**Computed values for crystals of three elements: mean nearest-neighbour distance and transverse speed of sound**

Here is what I got for 8 crystals of three elements. The table lists their mean nearest-neighbour distance and transverse speed of sound, all calculated with PET-OMat-S in UPET 0.3.1.

| crystal | mean nearest-neighbour distance (Å) | transverse speed of sound (km/s) |
|---|---|---|
| B3P2N (Cmc2_1) | 1.72 | 7.74 |
| Sc5AlN6 (C2/m) | 2.20 | 5.86 |
| Ta5CrC6 (C2/m) | 2.20 | 3.51 |
| Fe3Ge2Pb (P6/mmm) | 2.52 | 2.62 |
| MnAlMo (I4mm) | 2.53 | 3.77 |
| Al5FeCu4 (P4/mmm) | 2.54 | 2.75 |
| ScAuP (P-62m) | 2.57 | 1.60 |
| FeCoPd2 (P2/m) | 2.66 | 2.60 |

- The mean nearest-neighbour distance and the transverse speed of sound run against each other fairly well: a larger mean nearest-neighbour distance mostly means a lower transverse speed of sound, with some exceptions.
- I'd point to MnAlMo and Ta5CrC6 as one exception. The mean nearest-neighbour distance is 2.53 Å for MnAlMo and 2.20 Å for Ta5CrC6, while the transverse speed of sound is 3.77 km/s for MnAlMo and 3.51 km/s for Ta5CrC6, so the transverse speed of sound of MnAlMo is higher despite its larger mean nearest-neighbour distance.
- I get the largest mean nearest-neighbour distance for FeCoPd2, 2.66 Å, and the smallest mean nearest-neighbour distance for B3P2N, 1.72 Å.